All of the numbers in the following table come from calculations with PBE, run in the unnamed code. They give the elastic constant C11, Poisson's ratio and estimated Vickers hardness of 12 crystals of space group P3m1 that contain phosphorus.

```
crystal     C11 (GPa)  Poisson's ratio  estimated Vickers hardness (GPa)
AlIn2AsP2      110.40           0.2752                              4.91
Al2AsP         136.38           0.2631                              6.33
Al3GaIn2P6     129.61           0.2668                              6.04
In3AsP2         97.63           0.2788                              4.25
GaIn2Sb2P       79.39           0.2701                              3.66
Ga3AsP2        142.00           0.2268                              7.17
AlGa2AsP2      143.36           0.2390                              6.99
Ga2PN          165.08           0.2721                              8.17
Al2InSbP2      111.03           0.2670                              5.07
GaIn2As2P       97.42           0.2693                              4.50
AlIn2P3        119.69           0.2734                              5.34
B2PN           441.70           0.1654                             27.80
```

If we sort the table by Poisson's ratio, In3AsP2 comes out on top with 0.2788, and B2PN sits at the bottom with 0.1654. As a rule of thumb for this table, a higher Poisson's ratio mostly comes with a lower estimated Vickers hardness, even if not every pair of crystals follows it. Not every pair follows the trend, however. Ga2PN has a higher Poisson's ratio than Al3GaIn2P6, with 0.2721 compared with 0.2668, but its estimated Vickers hardness of 8.17 GPa is higher than the 6.04 GPa of Al3GaIn2P6.